Here I have collected effective electron mass, formation energy and extinction coefficient at 589 nm for 6 crystals that contain selenium. All values were calculated with r2SCAN+D3(BJ), using VASP.

```
crystal           electron mass (mₑ)  formation energy (eV/atom)  extinction coefficient at 589 nm
Hg4Se3S (Cm)                     0.3                       -0.21                              0.17
Hg4Se3S (Pm)                     0.3                       -0.21                              0.17
Hg4Se3S (Cc)                     0.3                       -0.21                              0.30
Hg4Se3S (P-1)                    0.3                       -0.21                              0.18
Bi2TeSe2 (R-3m)                  0.2                       -0.35                              2.94
MoSe2 (P6_3/mmc)                 0.6                       -0.75                              0.77
```

On the whole, the formation energy falls as the extinction coefficient at 589 nm rises: where the extinction coefficient at 589 nm is higher, the formation energy is mostly lower. For Bi2TeSe2 and MoSe2 the order is different: Bi2TeSe2 has the higher extinction coefficient at 589 nm (2.94 versus 0.77), while its formation energy (-0.35 eV/atom) is higher than that of MoSe2 (-0.75 eV/atom).